Crystals that contain sulfur: density and volume per atom

Below you'll find density and volume per atom for 13 crystals that contain sulfur. These are calculated values. I used GPAW with PBE+D3(BJ).

```
crystal            density (g/cm³)  volume per atom (Å³)
NaS2 (CdI2 type)             2.586                18.649
ZrSnS4 (P2/m)                4.217                22.192
ScNbSe2S2 (C2/m)             4.526                22.008
TiSeS (P3m1)                 4.559                19.291
Ga8Se5S3 (P3m1)              4.630                23.511
HfNbSn2S8 (Cm)               4.878                21.708
NbMoS4 (Pm)                  4.984                17.607
Cd2SeS (P3m1)                5.229                26.663
In4Se3S (P3m1)               5.351                28.252
Sn3Se5S (Cm)                 5.782                24.985
HgSCl (P2_1/m)               6.001                24.729
Sb2Te2S (R3m)                6.236                28.270
Hf3Te2SeS3 (P31m)            7.242                24.607
```

NaS2 has the lowest density here, 2.586 g/cm³. At the other end is Hf3Te2SeS3, with 7.242 g/cm³. Density and volume per atom tend to go together. Where the density is higher, the volume per atom is usually larger too. It doesn't hold for every pair. NbMoS4 has a density of 4.984 g/cm³ and ZrSnS4 one of 4.217 g/cm³. Still, the volume per atom of NbMoS4 (17.607 Å³) is smaller than that of ZrSnS4 (22.192 Å³). For reference: density equals mean atomic mass over volume per atom. Take mass in u and volume in Å³, then multiply by 1.6605 for g/cm³. The calculations say nothing about whether each crystal can be made. Some of them exist only on paper.